**Calculated bulk modulus, elastic constant C11 and lattice parameter a of crystals of space group P3m1 that contain selenium**

The following table gives calculated values for the bulk modulus, elastic constant C11 and lattice parameter a of 6 crystals of space group P3m1 that contain selenium. The calculations were carried out in CP2K with PBEsol.

<table>
<tr><th>crystal</th><th>bulk modulus (GPa)</th><th>C11 (GPa)</th><th>a (Å)</th></tr>
<tr><td>Zn4TeSeS2</td><td>64.78</td><td>103.81</td><td>3.98</td></tr>
<tr><td>Hg4Se3S</td><td>51.01</td><td>69.97</td><td>4.32</td></tr>
<tr><td>Cd4TeSe2S</td><td>49.68</td><td>69.04</td><td>4.35</td></tr>
<tr><td>Cd3TeSeS</td><td>47.87</td><td>71.25</td><td>4.37</td></tr>
<tr><td>Hg4TeSe2S</td><td>48.25</td><td>65.86</td><td>4.39</td></tr>
<tr><td>Cd2TeSe</td><td>45.79</td><td>65.85</td><td>4.48</td></tr>
</table>

The bulk modulus ranges from 45.79 GPa for Cd2TeSe to 64.78 GPa for Zn4TeSeS2. In most cases, a crystal whose lattice parameter a is larger has a bulk modulus that is lower. The trend does not hold for Hg4TeSe2S and Cd3TeSeS. Although the lattice parameter a of Hg4TeSe2S is larger (4.39 Å compared with 4.37 Å), its bulk modulus of 48.25 GPa is higher than the 47.87 GPa of Cd3TeSeS.